## Calculated volume per atom and density for crystals of three elements

Here are 14 crystals of three elements together with their volume per atom and density. These values are calculated, not measured: the method is SevenNet-0, and the program is SevenNet. Note the difference in kind here: the mean atomic mass comes from the formula alone, not from the calculations.

```
crystal,structure,mean atomic mass (u),volume per atom (Å³),density (g/cm³)
InNiAu,P6_3/mmc,123.5,16.454,12.463
TaNbN2,Imm2,75.5,11.034,11.357
Co3Ni2Pd5,P3m1,82.6,13.414,10.228
MnPtSe2,P-3m1,102.0,19.448,8.708
ZrHfSi2,Pmc2_1,81.5,17.506,7.728
ZnSnN2,Pna2_1,53.0,14.040,6.272
Zn2SnO3,P3m1,49.6,14.552,5.657
GaFeO3,R-3,34.7,10.318,5.587
LaCuS2,P2_1/c,66.6,20.806,5.319
Ga2InAs3,P3m1,79.8,25.726,5.153
AlCuTe2,P3m1,86.4,28.026,5.121
ScBAs2,Amm2,51.4,18.227,4.683
Mg5ZnO6,Cmmm,23.6,9.728,4.024
SiGe3O8,P-4m2,31.2,20.144,2.569
```

- As a rule, density and mean atomic mass move together in this table. A higher density tends to come with a higher mean atomic mass, though not in every case.
- An exception appears with ZnSnN2 and AlCuTe2. Although ZnSnN2 has the higher density (6.272 g/cm³ against 5.121 g/cm³), its mean atomic mass of 53.0 u is lower than the 86.4 u of AlCuTe2.
- Density is mean atomic mass over volume per atom. The atoms of AlCuTe2 are heavier, but they also take up more room (28.026 Å³ against 14.040 Å³ for ZnSnN2), and that makes AlCuTe2 the less dense one.
- Likewise, compare Zn2SnO3 with Ga2InAs3. Although Zn2SnO3 has the higher density of the two (5.657 g/cm³ against 5.153 g/cm³), its mean atomic mass is lower (49.6 u against 79.8 u).
- With a volume per atom of 25.726 Å³ against 14.552 Å³ for Zn2SnO3, the roomier structure of Ga2InAs3 makes it the less dense crystal, even though its atoms are heavier.
- If we sort by density, InNiAu comes out on top with 12.463 g/cm³ and SiGe3O8 ends up last with 2.569 g/cm³.
- If we pick out the 4 crystals that contain oxygen, their mean density is 4.459 g/cm³, compared with 7.703 g/cm³ for the remaining ones.